Calculations with PBEsol in FLEUR MaX-R8.1 supplied the band gaps shown here for 10 crystals of three elements. Geometries come from an earlier relaxation with r2SCAN+D3(BJ). Unlike the other columns, the mean atomic mass comes directly from the formula, not from calculation.

| crystal | mean atomic mass (u) | band gap (eV) |
|---|---|---|
| BiSBr (Pnma) | 107 | 1.9 |
| BiSI (Pnma) | 123 | 1.7 |
| Pt2SnS6 (P-31m) | 78 | 1.2 |
| Mo2Se3S (P3m1) | 77 | 0.8 |
| HfPtS4 (P2/m) | 84 | 0.7 |
| MgSn5O6 (Cm) | 59 | 0.7 |
| ScInTe3 (P3m1) | 109 | 0.3 |
| ZrTiS4 (P-3m1) | 45 | 0.2 |
| Zn2PCl (P3m1) | 49 | 0.0 |
| TiMo3S8 (P-6m2) | 49 | 0.0 |

Crystals with a larger band gap mostly have a higher mean atomic mass as well, though not without exceptions. For Pt2SnS6 (band gap 1.2 eV, mean atomic mass 78 u) and ScInTe3 (band gap 0.3 eV, mean atomic mass 109 u), the tendency fails: the larger band gap belongs to Pt2SnS6, yet its mean atomic mass is lower. The 7 crystals that contain sulfur have a mean band gap of 0.9 eV, the others one of 0.3 eV.